# Crystals of two elements: band gaps

For 8 crystals of two elements I ran G0W0@PBE calculations in VASP. The table gives the resulting band gaps. The structures were relaxed beforehand with rev-vdW-DF2. The mean atomic mass is not computed. I derived it from the formula.

```
crystal  structure  band gap (eV)  mean atomic mass (u)
MoO3          Cmcm          0.630                 35.99
SnS           Cmcm          0.652                 75.38
PbTe          Cmcm          0.839                167.40
SnS           Cmce          0.932                 75.38
InBr          Cmcm          1.893                 97.36
PbI2     CdI2 type          3.070                153.67
MoO3        P2_1/m          3.139                 35.99
BaO         P4/nmm          4.563                 76.66
```

BaO has the largest band gap in the table, 4.563 eV. MoO3 (Cmcm) has the smallest, 0.630 eV. Sorting by band gap gives no clear order in the mean atomic mass. Mean band gap: 2.777 eV for the 3 crystals that contain oxygen, 1.477 eV for the rest.